Collected below are 11 point defects in crystals that contain titanium and their distance to the site's neighbours and change in volume per atom, each value the result of a PET-MAD-S 1.6+D3(BJ) calculation in UPET 0.3.1.

\begin{tabular}{lrrrr}
\hline
crystal & crystal structure & defect & mean distance to neighbours (Å) & change in volume (\%) \\
\hline
Ti2Si3C5 & R3m & 25\% In & 2.1678 & 2.5 \\
TiSi2GeO8 & Pm & Al-doped, cell of 48 atoms & 1.8773 & 0.0 \\
ZrHfTi2O8 & Cm & 25\% Pd & 2.0052 & 0.7 \\
Ba2TiSnO6 & Fm-3m & In-doped, cell of 40 atoms & 2.1449 & 1.0 \\
TiZnAs2S8 & C2 & 12.5\% P & 2.2248 & 0.6 \\
TiS3 & P2\_1/m & Sc-doped, cell of 32 atoms & 2.6145 & 1.5 \\
Zr2TiSe3S3 & P3m1 & Sc-doped, cell of 36 atoms & 2.6090 & -0.6 \\
Zr2TiSe4S2 & P3m1 & Ta-doped, cell of 36 atoms & 2.5927 & -1.4 \\
ZrTiSe2S2 & P3m1 & I-doped, −3\% biaxial strain in the (0001) plane, cell of 24 atoms & 2.9112 & 2.2 \\
TiS2 & CdI2 type & Br-doped, cell of 27 atoms & 2.6774 & 2.4 \\
Zr2HfTiO8 & Cmmm & 25\% La & 2.3142 & 5.1 \\
\hline
\end{tabular}

Looking at distance to the site's neighbours alone, I-doped ZrTiSe2S2 leads with 2.9112 Å, and Al-doped TiSi2GeO8 trails with 1.8773 Å. No clear pattern links distance to the site's neighbours and change in volume per atom among these crystals. The 6 crystals that contain sulfur have a mean distance to the site's neighbours of 2.6049 Å, the others one of 2.1019 Å. Although Sc-doped TiS3 and Ta-doped Zr2TiSe4S2 share nearly the same distance to the site's neighbours (2.6145 Å and 2.5927 Å), they differ clearly in change in volume per atom, with 1.5 % and -1.4 %.